Calculated values of the maximum zone-centre phonon frequency without LO shift and mean nearest-neighbour distance are reported for 15 crystals of three elements. All calculations were performed with UPET 0.3.1 at the PET-OMat-S level.

| crystal | structure | max. phonon at Γ, no LO shift (cm⁻¹) | mean nearest-neighbour distance (Å) |
|---|---|---|---|
| Sn3TeSe2 | I4/mmm | 101.6 | 3.018 |
| SrAg2Te2 | P-3m1 | 124.2 | 2.981 |
| Mg6AuPd | P4/mmm | 301.7 | 2.976 |
| ThNiPb | P-62m | 155.1 | 2.890 |
| InAu2Sb | P2_1/m | 134.1 | 2.846 |
| NiPtW2 | Pmm2 | 200.3 | 2.706 |
| Ca2NCl | R-3m | 404.3 | 2.582 |
| Ni3Cu3Sn2 | Pm | 233.3 | 2.577 |
| Al4NiCu3 | R3 | 355.1 | 2.459 |
| Ga3SbP2 | P3m1 | 344.3 | 2.428 |
| NiRuSi | half-Heusler | 276.1 | 2.388 |
| MnFe3B2 | Fmm2 | 563.1 | 2.143 |
| HfVO4 | I4_1md | 779.8 | 1.971 |
| CrCoO3 | R32 | 645.0 | 1.945 |
| Si2GeC3 | I-4m2 | 820.8 | 1.914 |

- In most cases, the mean nearest-neighbour distance is smaller where the maximum zone-centre phonon frequency without LO shift is higher.
- One counterexample is found in Ca2NCl, whose maximum zone-centre phonon frequency without LO shift is higher than that of NiRuSi (404.3 cm⁻¹ against 276.1 cm⁻¹) while its mean nearest-neighbour distance is larger (2.582 Å against 2.388 Å).
- With 820.8 cm⁻¹, the maximum zone-centre phonon frequency without LO shift of Si2GeC3 is the highest in the set. The lowest maximum zone-centre phonon frequency without LO shift, 101.6 cm⁻¹, is calculated for Sn3TeSe2.